## Point defects in crystals that contain phosphorus: gap between filled and empty levels and maximum atomic spin moment

Please find below the gap between filled and empty levels and maximum atomic spin moment of 15 point defects in crystals that contain phosphorus, which I calculated with HSE06@PBE in GPAW. Before these calculations, the structures were relaxed with r2SCAN.

```
crystal,crystal structure,defect,gap between filled and empty levels (eV),max. spin moment of an atom (μB)
Li3PO4,Pmn2_1,"N-doped, cell of 32 atoms",2.6,0.27
YPO4,I4_1/amd,"N-doped, cell of 36 atoms",2.4,0.27
Sr3P2O8,R-3m,12.5% F,2.3,0.26
MoPO5,P4/n,10% N,2.0,0.78
Zn2PHO5,P-1,12.5% Sb,1.8,0.32
B2PN,P3m1,"P vacancy, cell of 35 atoms",1.6,0.15
Y2PF3,Cmmm,"Si-doped, cell of 24 atoms",1.5,0.21
Al6PN5,Cm,"Al vacancy (site 1 of 6), cell of 35 atoms",1.4,0.22
SiP,–,"Si-on-P antisite (site 1 of 3), sheet, cell of 36 atoms",1.3,0.23
P,–,"Ge-doped, sheet, cell of 32 atoms",1.1,0.12
B12AsP,R3m,"B vacancy (site 3 of 4), cell of 55 atoms",0.9,0.06
Na4HgP2,R-3m,"P interstitial, cell of 29 atoms",0.9,0.15
BPO4,I-4,12.5% Zn,0.9,0.13
Na6AsPS8,P-4,"As-on-S antisite (next to 1 P), cell of 32 atoms",0.8,0.26
BPS4,I-4,"Ge-doped, cell of 30 atoms",0.7,0.14
```

Crystals with a larger maximum atomic spin moment tend, on the whole, to have a larger gap between filled and empty levels as well. This does not hold for the As-on-S antisite in Na6AsPS8 and the P vacancy in B2PN. The maximum atomic spin moment of the As-on-S antisite in Na6AsPS8 is larger, at 0.26 μB against 0.15 μB, but its gap between filled and empty levels is smaller, at 0.8 eV against 1.6 eV.